Crystals that contain cadmium compared by minimum direct gaps

With LDA (VWN) in FLEUR, we calculate the minimum direct gaps of 10 crystals that contain cadmium and list them below. r2SCAN supplies the relaxed structures on which these calculations rest. The column of mean atomic mass needs no calculation. We read it off the formula.

<table>
<tr><th>crystal</th><th>mean atomic mass (u)</th><th>minimum direct gap (eV)</th></tr>
<tr><td>MgCdO2 (Pmmn)</td><td>42</td><td>1.6</td></tr>
<tr><td>MgCdO2 (P4/mmm)</td><td>42</td><td>2.0</td></tr>
<tr><td>CdCl2 (rutile)</td><td>61</td><td>2.1</td></tr>
<tr><td>Zn2Cd2SeS3 (P3m1)</td><td>66</td><td>0.9</td></tr>
<tr><td>CdS (wurtzite)</td><td>72</td><td>0.9</td></tr>
<tr><td>LaCdPO (R-3m)</td><td>75</td><td>1.2</td></tr>
<tr><td>BeCd2Se3 (P3m1)</td><td>78</td><td>0.7</td></tr>
<tr><td>Cd2HgS3 (P3m1)</td><td>87</td><td>0.2</td></tr>
<tr><td>CsCdP (P4/nmm)</td><td>92</td><td>0.3</td></tr>
<tr><td>CdPbSe2 (R-3m)</td><td>119</td><td>0.6</td></tr>
</table>

The minimum direct gap ranges from 0.2 eV for Cd2HgS3 to 2.1 eV for CdCl2. Where the mean atomic mass is higher, the minimum direct gap tends to be smaller.

Compare CdPbSe2 and Cd2HgS3. The mean atomic mass of CdPbSe2 is higher, 119 u against 87 u, but its minimum direct gap is larger: 0.6 eV against 0.2 eV. If we take the 3 crystals that contain oxygen, their minimum direct gap averages 1.6 eV. The rest average 0.8 eV.